For 9 single layers, the ionisation energy and minimum direct gap given here come from SCAN calculations run in GPAW. Before these calculations, all structures had been relaxed with rev-vdW-DF2.

| crystal | ionisation energy (eV) | minimum direct gap (eV) |
|---|---|---|
| BSb | 4.65 | 0.464 |
| InBr | 5.35 | 2.927 |
| PtSnSe4 | 5.76 | 1.524 |
| WTe2 | 4.78 | 1.193 |
| GeSnSe2 | 4.91 | 1.341 |
| MoTe2 | 4.97 | 1.213 |
| Ge2SeS | 4.79 | 1.567 |
| BN | 6.09 | 5.260 |
| GeSe | 4.63 | 1.249 |

In general, the ionisation energy is higher where the minimum direct gap is larger. Compare Ge2SeS with MoTe2: the minimum direct gap is 1.567 eV against 1.213 eV, while the ionisation energy is 4.79 eV against 4.97 eV, so the ionisation energy of Ge2SeS is lower despite its larger minimum direct gap. The 3 crystals that contain germanium have a mean ionisation energy of 4.78 eV, the others one of 5.27 eV.